Mean nearest-neighbour distance, density and formation energy across crystals of three elements

For this table we took 11 crystals of three elements and ran PET-OMat-S calculations in UPET to get their mean nearest-neighbour distance, density and formation energy. Mean atomic mass was taken straight from the formula rather than from the calculations.

| crystal | mean atomic mass (u) | mean nearest-neighbour distance (Å) | density (g/cm³) | formation energy (eV/atom) |
|---|---|---|---|---|
| Zn6Se5S (Cm) | 68.27 | 2.43 | 4.9 | −0.7259 |
| Pt2MoSi3 (Pmc2_1) | 95.06 | 2.45 | 10.5 | −0.5964 |
| AlCo8W3 (R3m) | 87.50 | 2.46 | 12.2 | −0.0317 |
| ZnCo2Ge (Heusler) | 63.97 | 2.49 | 9.0 | −0.1383 |
| VCo2Sn (Heusler) | 71.88 | 2.60 | 8.8 | −0.0828 |
| Mn2WSn (Heusler) | 103.11 | 2.64 | 12.1 | 0.1318 |
| HfCuSn (P6_3mc) | 120.25 | 2.71 | 10.7 | −0.2583 |
| K3NbSe4 (R3c) | 65.76 | 2.78 | 3.2 | −1.1112 |
| Cd4TeSe3 (Pm-3m) | 101.77 | 2.93 | 6.7 | −0.4066 |
| Sn3SeS2 (P2/m) | 83.20 | 2.94 | 5.3 | −0.4217 |
| EuMg2Bi2 (P-3m1) | 123.71 | 3.05 | 6.4 | −0.5481 |

On the whole, formation energy and density moved together here. Where the formation energy was higher, the density was mostly higher. Take Cd4TeSe3 and Pt2MoSi3. Cd4TeSe3 had a higher formation energy (−0.4066 eV/atom vs. −0.5964 eV/atom) but a lower density (6.7 g/cm³ vs. 10.5 g/cm³), which went against the trend. Mn2WSn stood out with the highest formation energy of the set, 0.1318 eV/atom, and K3NbSe4 with the lowest formation energy, −1.1112 eV/atom.